Calculated bulk modulus, Young's modulus, volume per atom and minimum optical phonon frequency of crystals of space group C2/m

The table lists the bulk modulus, Young's modulus, volume per atom and minimum optical phonon frequency of 18 crystals of space group C2/m, calculated with PBEsol in the unnamed plane-wave code.

| crystal | bulk modulus (GPa) | Young's modulus (GPa) | volume per atom (Å³) | min. optical phonon at Γ (cm⁻¹) |
|---|---|---|---|---|
| TiMo2SnS8 | 45.7 | 74.0 | 19.54 | -48.15 |
| Ba2Cu2O3 | 51.5 | 48.2 | 20.49 | 51.64 |
| LiTa2AgTe6 | 54.2 | 72.7 | 24.68 | -45.12 |
| CdSn5Se6 | 55.9 | 64.7 | 25.75 | 40.37 |
| Ca5SeS4 | 59.4 | 98.7 | 22.91 | 103.17 |
| SrCaCd4P4 | 61.8 | 93.1 | 22.40 | 59.01 |
| TlCu7O4 | 86.6 | 19.3 | 14.12 | 31.86 |
| Ca2Nb2O7 | 91.5 | 80.6 | 15.81 | 78.65 |
| BaW2O6 | 104.2 | 111.5 | 14.91 | 80.81 |
| MgTa2O6 | 117.2 | 127.4 | 12.33 | -93.76 |
| ZnSnO3 | 129.4 | 126.2 | 12.22 | 72.64 |
| EuGaO3 | 134.9 | 132.2 | 13.73 | 97.18 |
| Co2CuBiO4 | 161.9 | 167.1 | 11.22 | 48.08 |
| TaAsP | 162.6 | 272.6 | 16.51 | 129.00 |
| Mg4NiO5 | 167.7 | 285.6 | 9.24 | 195.40 |
| TiTa2CrW2 | 238.8 | 259.0 | 15.94 | 116.77 |
| ZrHfTi4N6 | 284.0 | 449.8 | 10.08 | 144.15 |
| TiNbCN | 301.3 | 481.9 | 10.22 | 173.90 |

Volume per atom: maximum 25.75 Å³ (CdSn5Se6), minimum 9.24 Å³ (Mg4NiO5). In most cases, the crystal with the higher bulk modulus has the smaller volume per atom. This does not hold for TiTa2CrW2 and MgTa2O6. The bulk modulus of TiTa2CrW2, 238.8 GPa, exceeds the 117.2 GPa of MgTa2O6, but the volume per atom of TiTa2CrW2 is larger: 15.94 Å³ against 12.33 Å³. TaAsP and TlCu7O4 also depart from the tendency: the bulk modulus of TaAsP, 162.6 GPa, is higher than that of TlCu7O4, 86.6 GPa, but the volume per atom of TaAsP, 16.51 Å³, is larger than that of TlCu7O4, 14.12 Å³. Mean volume per atom: 20.37 Å³ for the 3 crystals that contain calcium, 15.40 Å³ for the rest. In the table of phonon frequencies, a negative value stands for an imaginary frequency. Such a mode indicates that the structure, as given, is not stable.